Below are calculated density and mean nearest-neighbour distance for 10 crystals that contain oxygen. The values come from PET-MAD-S 1.6 calculations run in UPET 0.3.1. Unlike the other columns, the mean atomic mass does not come from the calculations but from the formula. Whether every crystal here can be synthesised is not established by the calculations, and some are purely hypothetical.

| crystal | structure | density (g/cm³) | mean nearest-neighbour distance (Å) | mean atomic mass (u) |
|---|---|---|---|---|
| Ba2LaTaO6 | Fm-3m | 7.010 | 2.2425 | 69.1 |
| TaNO | P2_1/c | 10.919 | 2.0199 | 70.3 |
| Mg2ZnCdO4 | P4/mmm | 5.674 | 2.1946 | 36.3 |
| HfO2 | Pbcn | 9.521 | 2.0368 | 70.2 |
| TiO2 | fluorite | 4.799 | 2.0781 | 26.6 |
| BaSrZr2O6 | Imm2 | 5.814 | 2.2014 | 50.3 |
| Mg5CdO6 | C2/m | 4.583 | 2.1062 | 27.5 |
| KAgO | I4/mmm | 4.100 | 2.2570 | 54.3 |
| Sr2ScVO6 | P4/mmm | 4.929 | 2.0741 | 36.7 |
| CaHfO3 | cubic perovskite | 6.533 | 2.2072 | 53.3 |

Across the table, density and mean atomic mass largely rise together. The trend does not hold for Mg2ZnCdO4 compared with KAgO. With a density of 5.674 g/cm³ against 4.100 g/cm³, Mg2ZnCdO4 still has the lower mean atomic mass, 36.3 u against 54.3 u. Despite heavier atoms, KAgO is less dense than Mg2ZnCdO4. The volume per atom accounts for this: 22.002 Å³ for KAgO, 10.624 Å³ for Mg2ZnCdO4.